## Computed density and lattice parameter c of selected crystals of the WC type

Using SevenNet-l3i5 as implemented in SevenNet, the density and lattice parameter c of 16 crystals of the WC type were calculated. The results are shown below.

| crystal | density (g/cm³) | c (Å) |
|---|---|---|
| TiS | 4.453 | 3.22 |
| TiN | 5.185 | 2.74 |
| AlCo | 5.655 | 3.64 |
| SnTe | 6.229 | 4.08 |
| TiCo | 6.521 | 3.64 |
| LiRh | 6.718 | 4.38 |
| SnC | 7.186 | 3.09 |
| MoP | 7.219 | 3.19 |
| TiAg | 7.240 | 4.99 |
| ZrTe | 7.434 | 3.90 |
| AlRu | 7.439 | 3.92 |
| TbTe | 7.957 | 4.06 |
| MnNi | 8.709 | 4.11 |
| ZrHf | 9.727 | 5.12 |
| CuPt | 15.308 | 4.29 |
| PtMo | 15.506 | 4.51 |

Taken as a whole, the table shows a tendency for the lattice parameter c to be larger in crystals whose density is higher. AlRu goes against this trend. Its density is higher than that of LiRh, 7.439 g/cm³ against 6.718 g/cm³. Yet its lattice parameter c is smaller, 3.92 Å against 4.38 Å. A further case of this kind is MoP compared with SnTe. Although MoP has the higher density of the two, at 7.219 g/cm³ against 6.229 g/cm³, its lattice parameter c is smaller, at 3.19 Å against 4.08 Å. Of all entries, TiS has the lowest density at 4.453 g/cm³, and PtMo the highest at 15.506 g/cm³.